# Results for crystals of two elements: shear modulus and elastic constant C12

The following table gives calculated values for 17 crystals of two elements: the shear modulus and elastic constant C12, obtained with LDA in CP2K 2026.2.

| crystal | shear modulus (GPa) | C12 (GPa) |
|---|---|---|
| SiC (P-6m2) | 170.1 | 88.97 |
| GeC (P3m1) | 169.7 | 92.69 |
| GaCo (CsCl type) | 75.2 | 195.23 |
| SiGe (P-6m2) | 61.4 | 46.54 |
| Ge7C (R3) | 47.3 | 53.25 |
| Sn3N4 (P6_3/m) | 43.8 | 120.19 |
| YSb (rock salt) | 41.0 | 16.36 |
| SbTe (P-3m1) | 29.1 | 23.70 |
| LaZn (CsCl type) | 27.3 | 44.91 |
| Ca2Sn (antifluorite) | 22.6 | 17.05 |
| CaCd (CsCl type) | 21.0 | 32.28 |
| Sb2S3 (P-3m1) | 19.8 | 35.07 |
| InSb (rock salt) | 18.4 | 25.19 |
| InS (P6_3/mmc) | 18.1 | 28.68 |
| InSe (R3m) | 15.7 | 23.80 |
| Na2Te (antifluorite) | 12.2 | 13.47 |
| Rb2Te (antifluorite) | 5.7 | 10.23 |

Crystals with a higher shear modulus tend to have a higher elastic constant C12 as well, though not without exception. The trend does not hold for YSb and Sb2S3. Although YSb has the higher shear modulus, 41.0 GPa compared with 19.8 GPa, its elastic constant C12 of 16.36 GPa is lower than that of Sb2S3, 35.07 GPa. If we take only the 3 crystals that contain tellurium, the mean elastic constant C12 is 15.80 GPa. The crystals outside this group give a mean of 58.59 GPa.